### Net spin moments per atom, computed for crystals of four elements

The following table gives net spin moments per atom for 13 crystals of four elements, as calculated by the unnamed code at the HSEsol level. Input structures: relaxed with r2SCAN. The mean atomic mass is not a calculated result. It follows from the chemical formula.

| crystal | mean atomic mass (u) | net moment per atom (μB) |
|---|---|---|
| Cr2GeO4F2 (Pnma) | 31 | 0.667 |
| TiNbMn2O8 (Cmmm) | 32 | 0.583 |
| V2GeO4F2 (Pnma) | 31 | 0.444 |
| Ba3Nb2MnO9 (P-3m1) | 53 | 0.333 |
| Sr2GaOsO6 (Fm-3m) | 53 | 0.300 |
| Ca2GaOsO6 (Fm-3m) | 44 | 0.300 |
| TiNbV2O8 (Cmmm) | 31 | 0.250 |
| Ba2ZrRuO6 (P4/mmm) | 56 | 0.208 |
| HfTi2WO8 (Cmmm) | 49 | 0.167 |
| LaMnAsO (P4/nmm) | 71 | 0.000 |
| LaMnBiO (P4/nmm) | 105 | 0.000 |
| LaMnPO (P4/nmm) | 60 | 0.000 |
| LaMnSbO (P4/nmm) | 83 | 0.000 |

Mean net spin moment per atom: 0.000 μB for the 4 crystals that contain lanthanum, 0.361 μB for the rest. A larger net spin moment per atom mostly goes with a lower mean atomic mass. One exception: net spin moment per atom is 0.333 μB for Ba3Nb2MnO9 and 0.250 μB for TiNbV2O8, while mean atomic mass is 53 u for Ba3Nb2MnO9 and 31 u for TiNbV2O8, so the mean atomic mass of Ba3Nb2MnO9 is higher despite its larger net spin moment per atom.